## Computed minimum direct gap, mean nearest-neighbour distance and density of crystals that contain iodine

Listed below are 13 crystals that contain iodine together with their minimum direct gap, mean nearest-neighbour distance and density. These quantities were computed with r2SCAN, and the calculations were run in VASP 6.6.1. Of the quantities listed, the mean atomic mass alone is taken from the formula and not from the calculations.

```
crystal       structure  minimum direct gap (eV)  mean nearest-neighbour distance (Å)  density (g/cm³)  mean atomic mass (u)
KIO3                R3m                    2.877                               2.0442              4.0                  42.8
CsRbSnI5Cl         Imm2                    0.640                               3.0514              4.3                 111.9
Na3ScI4F2        I4/mmm                    3.104                               2.5801              2.5                  66.0
Sr2I2O             Cmmm                    3.316                               2.9057              4.8                  89.0
MgScS2I           I-4m2                    2.518                               2.5626              3.2                  52.1
CsTlICl            P4mm                    3.069                               3.2371              4.4                 124.9
CuI         zinc blende                    1.679                               2.6065              5.8                  95.2
Tl2TeI6           Fm-3m                    1.739                               3.1875              5.6                 144.2
CuI            wurtzite                    1.727                               2.6028              5.8                  95.2
CuAgI2           I4/mcm                    0.580                               2.9641              6.5                 106.3
KGeI3               R3m                    1.177                               2.9388              3.7                  98.5
CsBaI3             Cmcm                    4.324                               3.5219              4.1                 130.2
NaI           CsCl type                    3.355                               3.4947              3.8                  74.9
```

In general, the mean nearest-neighbour distance tends to be larger where the mean atomic mass is higher. A counterexample is provided by CuAgI2 and NaI. With a mean atomic mass of 106.3 u, CuAgI2 exceeds the 74.9 u of NaI in this respect, yet its mean nearest-neighbour distance is smaller: 2.9641 Å, as opposed to 3.4947 Å for NaI. The mean nearest-neighbour distance ranges from 2.0442 Å for KIO3 to 3.5219 Å for CsBaI3.